Computed formation energy, Poisson's ratio and Young's modulus for crystals that contain gallium

The table below lists the formation energy, Poisson's ratio and Young's modulus of 11 crystals that contain gallium. I calculated all values with PET-OMAD-S+D3(BJ) in UPET 0.3.1.

\begin{tabular}{lrrrr}
\hline
crystal & structure & formation energy (eV/atom) & Poisson's ratio & Young's modulus (GPa) \\
\hline
Sc6GaN7 & R-3m & -1.9538 & 0.224 & 357.0 \\
Y2ScGaN4 & P2/m & -1.5370 & 0.258 & 259.9 \\
Ga5As2P3 & Imm2 & -0.3300 & 0.269 & 108.2 \\
LiGaSeS & P2/m & -0.9166 & 0.282 & 79.8 \\
Al2GaSbAs2 & I-4m2 & -0.1941 & 0.284 & 82.8 \\
Ga4InP5 & I-4m2 & -0.3191 & 0.285 & 104.9 \\
Al3GaAs2P2 & Pm & -0.3990 & 0.287 & 100.7 \\
Al3GaTe2SeS & P3m1 & -0.4415 & 0.290 & 41.7 \\
Ga4In4AsP7 & Pm & -0.2379 & 0.294 & 91.9 \\
Ga4In4As7P & Pm & -0.1880 & 0.298 & 78.0 \\
AlGaInP3 & P3m1 & -0.3294 & 0.299 & 94.9 \\
\hline
\end{tabular}

In most cases, the crystal with the higher formation energy also has the higher Poisson's ratio. One counterexample is Al2GaSbAs2 compared with Al3GaTe2SeS. Its formation energy is higher (-0.1941 eV/atom versus -0.4415 eV/atom), while its Poisson's ratio is lower (0.284 versus 0.290). Comparing Ga4In4AsP7 with AlGaInP3 gives another exception: although Ga4In4AsP7 has the higher formation energy, -0.2379 eV/atom against -0.3294 eV/atom, its Poisson's ratio (0.294) is lower than that of AlGaInP3 (0.299). Split into two groups, the table gives a mean Poisson's ratio of 0.294 for the 4 crystals that contain indium and 0.271 for all others. The Poisson's ratio is highest for AlGaInP3, with 0.299, and lowest for Sc6GaN7, with 0.224.